# Crystals that contain bismuth: formation energy, mean nearest-neighbour distance and band gap

Shown below are 10 crystals that contain bismuth with their formation energy, mean nearest-neighbour distance and band gap. All values were calculated with PBE using GPAW.

| crystal | structure | formation energy (eV/atom) | mean nearest-neighbour distance (Å) | band gap (eV) |
|---|---|---|---|---|
| Ca2TaBiO6 | I4/m | -2.423 | 2.129 | 2.49 |
| SrMnFeBiO6 | R3 | -1.710 | 2.050 | 0.20 |
| Cr2AgBiO8 | I-4 | -1.424 | 1.810 | 1.35 |
| Na3BiSe3 | P2_13 | -0.847 | 2.866 | 1.85 |
| YNiBi | half-Heusler | -0.708 | 2.807 | 0.21 |
| Sr2GaCdBi4 | I-4m2 | -0.434 | 3.260 | 0.00 |
| Cs4Ag2BiSb | Amm2 | -0.375 | 3.348 | 0.93 |
| In7Au4Bi | Amm2 | -0.224 | 2.880 | 0.00 |
| Ga6BiSbAs4 | Pmn2_1 | -0.220 | 2.554 | 0.00 |
| SnPbBiSb | R3m | 0.143 | 3.189 | 0.00 |

Taking the 3 crystals that contain oxygen as a group, their mean band gap is 1.35 eV. The remaining crystals average 0.43 eV. As a rule, a higher formation energy goes with a smaller band gap, though the pattern is not strict. The trend does not hold everywhere. Compared with SrMnFeBiO6, Na3BiSe3 has a higher formation energy (-0.847 eV/atom against -1.710 eV/atom), but its band gap is larger (1.85 eV against 0.20 eV).